Computed lattice parameter a, formation energy and density of states near the Fermi level for a set of crystals of space group I4/mmm that contain silicon

The table lists the lattice parameter a, formation energy and density of states near the Fermi level of 8 crystals of space group I4/mmm that contain silicon, calculated with LDA in SIESTA 5.4.2.

| crystal | a (Å) | formation energy (eV/atom) | DOS within 0.2 eV of the Fermi level (states/eV per atom) |
|---|---|---|---|
| WSi2 | 3.190 | -0.4366 | 0.08 |
| ZrPd2Si2 | 3.876 | -0.8701 | 0.52 |
| Ru2MoSi6 | 3.195 | -0.4069 | 0.52 |
| YPd2Si2 | 4.069 | -1.0244 | 0.48 |
| Hf2MoSi6 | 3.201 | -0.4817 | 0.38 |
| W2MoSi6 | 3.187 | -0.4850 | 0.09 |
| Ta2MoSi6 | 3.216 | -0.5189 | 0.22 |
| NbSi2 | 3.240 | -0.5445 | 0.31 |

A larger lattice parameter a mostly goes with a lower formation energy in these crystals. The trend does not hold for Ru2MoSi6 relative to W2MoSi6: lattice parameter a 3.195 Å against 3.187 Å, formation energy -0.4069 eV/atom against -0.4850 eV/atom. The crystal with the larger lattice parameter a thus has the higher formation energy.